The table below lists density and volume per atom for 9 crystals that contain indium, calculated with vdW-DF-cx in SIESTA. Mean atomic mass is taken from the formula and is not an output of the calculations.

```
crystal       structure  density (g/cm³)  mean atomic mass (u)  volume per atom (Å³)
GaIn3Se6             R3              5.8                  88.8                  25.3
GaIn3AsP3            Pm              4.7                  72.8                  25.5
InSbTe3              Cm              6.5                 123.9                  31.4
TiIn3O6              R3              6.5                  48.8                  12.6
AlIn2P3           P-3m1              4.9                  58.3                  19.6
InCu2Sb           P-6m2              8.0                  90.9                  18.8
InN           rock salt              8.2                  64.4                  13.0
In2Si      antifluorite              5.6                  85.9                  25.4
AlIn2Sb3         C222_1              5.1                 103.7                  33.5
```

AlIn2Sb3 has the largest volume per atom, 33.5 Å³, and TiIn3O6 the smallest, 12.6 Å³. The table shows a tendency for volume per atom to be larger where mean atomic mass is higher. Compare InCu2Sb and GaIn3AsP3: InCu2Sb has the higher mean atomic mass (90.9 u, 72.8 u), yet its volume per atom of 18.8 Å³ is smaller than that of GaIn3AsP3, 25.5 Å³. The 3 crystals that contain antimony have a mean volume per atom of 27.9 Å³. The others average 20.2 Å³.